## Point defects in crystals that contain oxygen: calculated maximum shift of a host atom, outward shift of the neighbours and defect formation energy

In the table below are the maximum shift of a host atom, outward shift of the neighbours and defect formation energy of 19 point defects in crystals that contain oxygen. These values were not taken from elsewhere but calculated by us with MACE-MPA-0 in MACE 0.3.16.

| crystal | crystal structure | defect | max. shift of a host atom (Å) | mean outward shift of neighbours (Å) | defect formation energy (eV) |
|---|---|---|---|---|---|
| MgZn2O3 | Cm | Mg vacancy (site 1 of 2), cell of 23 atoms | 0.300 | 0.20 | 7.25 |
| Li2CdSiO4 | C2/m | Li vacancy, −2.4% biaxial strain in the (001) plane, cell of 23 atoms | 0.250 | 0.04 | 3.22 |
| Ba2ZrSnO6 | P4/mmm | Ba vacancy, cell of 29 atoms | 0.197 | 0.12 | 7.90 |
| Ba2SrP2O8 | R-3m | Sr-on-Ba antisite, cell of 26 atoms | 0.075 | -0.03 | -0.04 |
| Mg3ZnO4 | Pm | O vacancy (site 3 of 4), cell of 31 atoms | 0.063 | -0.05 | 6.76 |
| TiO2 | Fd-3m | O vacancy, cell of 23 atoms | 0.133 | 0.02 | 5.81 |
| K2TaNbO6 | Pm | O vacancy (site 1 of 5), cell of 29 atoms | 0.154 | 0.07 | 5.19 |
| Ba2ZnHgO4 | P4/mmm | O vacancy (5-fold site), +2% biaxial strain in the (001) plane, cell of 31 atoms | 0.400 | -0.18 | 2.13 |
| LuPO4 | I4_1/amd | P-on-Lu antisite, cell of 36 atoms | 0.286 | 0.03 | 9.31 |
| MgTaNbO6 | P-42_1m | Ta-on-Mg antisite, cell of 36 atoms | 0.156 | -0.11 | 0.86 |
| ZrHf3O8 | I-42m | Zr-on-Hf antisite (4-fold site), cell of 24 atoms | 0.032 | 0.03 | 0.60 |
| Na2MgSiO4 | Pc | Na vacancy (site 2 of 2), cell of 31 atoms | 0.289 | 0.11 | 3.30 |
| ZnCdSnO4 | Imma | Cd-on-Sn antisite, cell of 28 atoms | 0.200 | 0.17 | 3.59 |
| SiGeO4 | P-42_1m | O vacancy (next to 1 Ge and 2 Si), cell of 23 atoms | 0.353 | 0.04 | 5.26 |
| Mg2GeSnO6 | R3 | Sn-on-Mg antisite (site 2 of 2), cell of 40 atoms | 0.170 | -0.01 | 4.23 |
| Al2Ga2GeO8 | C2/m | O vacancy (next to 1 Ga and 2 Ge), cell of 25 atoms | 0.377 | -0.11 | 4.65 |
| LiAuO | Cmme | Li vacancy, cell of 23 atoms | 0.470 | 0.07 | 2.62 |
| ZrNbO4 | P-4m2 | Zr vacancy, cell of 23 atoms | 0.360 | 0.34 | 4.88 |
| LaYTa2O8 | C2 | Ta vacancy (site 2 of 2), cell of 23 atoms | 1.867 | -0.49 | 12.61 |

The maximum shift of a host atom ranges from 0.032 Å for the Zr-on-Hf antisite in ZrHf3O8 up to 1.867 Å for the Ta vacancy in LaYTa2O8. As far as this table shows, the maximum shift of a host atom and the defect formation energy vary independently of each other. Defect energies are reported for neutral defects, with atoms exchanged against the pure elements.